We calculated the lattice parameter a, net spin moment per atom and formation energy of 13 crystals of space group P2_13 with PBE, running the calculations in VASP 6.6.1. The table gathers the results. Note the difference in origin: the mean atomic mass follows from the formula, not from the calculations.

| crystal | a (Å) | mean atomic mass (u) | net moment per atom (μB) | formation energy (eV/atom) |
|---|---|---|---|---|
| CrSi | 4.59 | 40 | 0.2 | -0.287 |
| MnSi | 4.52 | 42 | 0.5 | -0.481 |
| AlCoCu3 | 6.27 | 55 | 0.1 | -0.075 |
| GaCo3Cu | 6.19 | 62 | 0.8 | 0.097 |
| MnGe | 4.76 | 64 | 1.0 | -0.130 |
| NiSbP | 5.88 | 70 | 0.0 | -0.237 |
| BaMnSi | 6.78 | 73 | 1.1 | -0.054 |
| SrNiAs | 6.40 | 74 | 0.0 | -0.749 |
| BaCoP | 6.31 | 76 | 0.0 | -0.700 |
| LaCoP | 6.09 | 76 | 0.0 | -1.010 |
| AlNi3Au | 6.41 | 80 | 0.0 | -0.130 |
| BaNiAs | 6.56 | 90 | 0.0 | -0.753 |
| MnPb | 5.57 | 131 | 1.8 | 0.478 |

Averaged over the 4 crystals that contain manganese, the net spin moment per atom is 1.1 μB, compared with 0.1 μB for the remaining crystals. There is a tendency here, though not a strict law. A higher formation energy generally goes with a larger net spin moment per atom. The trend breaks for AlNi3Au and MnSi: AlNi3Au has a higher formation energy (-0.130 eV/atom, against -0.481 eV/atom for MnSi), but the net spin moment per atom of AlNi3Au is smaller, at 0.0 μB against 0.5 μB.